**A table of minimum direct gap and effective electron mass for crystals that contain sulfur**

For 6 crystals that contain sulfur I computed the minimum direct gap and effective electron mass with LDA in VASP 6.6.1. The table gives the results. Before these calculations, the structures were relaxed with rVV10. The mean atomic mass requires no calculation beyond the formula itself.

| crystal | minimum direct gap (eV) | mean atomic mass (u) | electron mass (mₑ) |
|---|---|---|---|
| In2SiS3 (P-1) | 1.7 | 59.0 | 0.4 |
| AlGaS2Br2 (Pmm2) | 1.4 | 53.4 | 0.9 |
| Ge4PbTe4S (R3m) | 0.8 | 104.0 | 0.2 |
| Sn3Se2S4 (P-3m1) | 0.8 | 71.4 | 0.3 |
| Sn4TeSeS2 (Pm) | 0.8 | 93.2 | 0.3 |
| Ge4SnTe4S (R3m) | 0.7 | 95.2 | 0.3 |

The effective electron mass and the mean atomic mass tend to run against each other: a larger effective electron mass mostly comes with a lower mean atomic mass.